### Calculated elastic constant C33, mean nearest-neighbour distance and elastic constant C11 of crystals of four elements

Below are the elastic constant C33, mean nearest-neighbour distance and elastic constant C11 of 15 crystals of four elements, obtained from MACE-MPA-0 calculations in MACE. The mean atomic mass is not a calculated result but follows directly from the chemical formula.

| crystal | C33 (GPa) | mean atomic mass (u) | mean nearest-neighbour distance (Å) | C11 (GPa) |
|---|---|---|---|---|
| NaHgAs3O6 (R3) | 46.0 | 49.49 | 1.8696 | 17.72 |
| K3NaTe2O6 (P-3) | 55.0 | 40.96 | 2.1759 | 54.62 |
| ScTlTeSe (R3m) | 60.7 | 113.98 | 2.9508 | 63.01 |
| In4BiSbP2 (R3m) | 65.6 | 106.50 | 2.6627 | 69.02 |
| In2CuSbSe2 (I-4m2) | 54.9 | 95.48 | 2.6133 | 76.10 |
| Mg2Mn3AlSe8 (R-3m) | 98.3 | 62.30 | 2.5831 | 90.98 |
| Al4GaSb2As3 (R3m) | 114.9 | 64.59 | 2.5168 | 103.06 |
| Al6Sb2As3P (P3m1) | 99.0 | 55.10 | 2.6351 | 110.34 |
| CoNi2Pd3Si3 (P3m1) | 134.3 | 64.43 | 2.3263 | 193.11 |
| GaInCu2Pd2 (P-6m2) | 234.5 | 87.41 | 2.5850 | 194.97 |
| Li2NbOsO6 (R-3) | 205.9 | 39.30 | 1.9808 | 217.38 |
| Sc2AlGa3N6 (P31m) | 241.2 | 34.18 | 1.9573 | 244.80 |
| Ba2TaAlO6 (P4/mmm) | 191.3 | 57.86 | 2.1565 | 284.61 |
| LaNdB4C4 (P4/m) | 241.5 | 37.44 | 1.7849 | 454.15 |
| CaZrB4C4 (P4/m) | 257.7 | 22.26 | 1.7349 | 557.16 |

No crystal in the table exceeds CaZrB4C4 in elastic constant C33, at 257.7 GPa, and none falls below NaHgAs3O6, at 46.0 GPa. Ordered by elastic constant C33, the crystals fall roughly into the same order of elastic constant C11. Compared with In2CuSbSe2, ScTlTeSe has a higher elastic constant C33 (60.7 GPa against 54.9 GPa) but a lower elastic constant C11 (63.01 GPa against 76.10 GPa), contrary to the trend. A further exception is GaInCu2Pd2, which has a higher elastic constant C33 than Ba2TaAlO6 (234.5 GPa against 191.3 GPa) but a lower elastic constant C11 (194.97 GPa against 284.61 GPa). Crystals that contain selenium, 3 in number, average 71.3 GPa in elastic constant C33, while the remainder average 157.2 GPa.